The table below lists 16 films with (100) faces with their mean nearest-neighbour distance and surface energy. All values were calculated with rigid-ion Morse in LAMMPS.

<table>
<tr><th>crystal</th><th>crystal structure</th><th>film</th><th>mean nearest-neighbour distance (Å)</th><th>surface energy (J/m²)</th></tr>
<tr><td>Mg2ZnO3(100)</td><td>C2/m</td><td>6.4 Å</td><td>2.097</td><td>1.065</td></tr>
<tr><td>ZrTiO4(100)</td><td>C2/m</td><td>15.2 Å</td><td>1.958</td><td>1.631</td></tr>
<tr><td>MgGeO3(100)</td><td>Pnma</td><td>5.1 Å</td><td>1.845</td><td>1.748</td></tr>
<tr><td>MgSiO3(100)</td><td>C2/m</td><td>20.8 Å</td><td>1.757</td><td>1.229</td></tr>
<tr><td>SrZrO3(100)</td><td>Pnma</td><td>8.8 Å</td><td>2.151</td><td>1.869</td></tr>
<tr><td>SiO2(100)</td><td>I4_1/amd</td><td>7.1 Å</td><td>1.672</td><td>1.775</td></tr>
<tr><td>MgZnO2(100)</td><td>Ama2</td><td>14.8 Å</td><td>1.944</td><td>1.341</td></tr>
<tr><td>GdScO3(100)</td><td>Pnma</td><td>8.7 Å</td><td>2.115</td><td>1.440</td></tr>
<tr><td>GeSnO4(100)</td><td>P-42_1m</td><td>9.3 Å</td><td>1.845</td><td>2.036</td></tr>
<tr><td>ZrGeO4(100)</td><td>I-4m2</td><td>7.6 Å</td><td>1.872</td><td>1.779</td></tr>
<tr><td>SnO2(100)</td><td>rutile</td><td>12.0 Å</td><td>2.009</td><td>2.200</td></tr>
<tr><td>Ca2SnO4(100)</td><td>Pbam</td><td>8.6 Å</td><td>2.113</td><td>1.703</td></tr>
<tr><td>MgZn2O3(100)</td><td>C2</td><td>9.7 Å</td><td>1.934</td><td>1.286</td></tr>
<tr><td>SiGeO4(100)</td><td>Cmmm</td><td>12.3 Å</td><td>1.768</td><td>1.967</td></tr>
<tr><td>TiGeO4(100)</td><td>P-42_1m</td><td>6.8 Å</td><td>1.824</td><td>1.942</td></tr>
<tr><td>GeO2(100)</td><td>P4_2/mnm</td><td>4.4 Å</td><td>1.764</td><td>2.054</td></tr>
</table>

The mean nearest-neighbour distance does not follow the surface energy in any clear way in this set. Of all crystals here, SiO2(100) comes out with the smallest mean nearest-neighbour distance, 1.672 Å. At the other end is SrZrO3(100), with 2.151 Å.